Here are 11 crystals that contain oxygen with their maximum atomic spin moments. None of these numbers were measured. They come from RPBE calculations run in SIESTA. The structures themselves were not relaxed here. That was done before, with PBEsol. The mean atomic mass is bookkeeping. It follows from the formula of each crystal.

```
crystal             mean atomic mass (u)  max. spin moment of an atom (μB)
CoCO3 (R-3c)                       23.79                              2.63
SrCaTiMnO6 (Pmmm)                  32.65                              2.60
Mn2SO (P-4m2)                      39.48                              3.99
ZnCuO2 (P3m1)                      40.23                              0.00
Sr2NiMoO6 (Fm-3m)                  42.59                              1.59
Sr2HfMnO6 (P4/mmm)                 50.47                              2.74
Hf2TiNbO8 (P2)                     52.15                              0.48
Ba2MnMoO6 (Fm-3m)                  52.15                              3.65
SrRu2PbO6 (I-42m)                  59.30                              1.00
AlFeBi2O6 (R3)                     59.68                              4.02
RbRe2O6 (Fd-3m)                    61.54                              0.74
```

AlFeBi2O6 has the largest maximum atomic spin moment in the table, at 4.02 μB. ZnCuO2 has the smallest, at 0.00 μB. In this set, the maximum atomic spin moment does not track the mean atomic mass. The two seem unrelated. Split the table in two. The 4 crystals that contain manganese average 3.25 μB in maximum atomic spin moment, the rest 1.49 μB.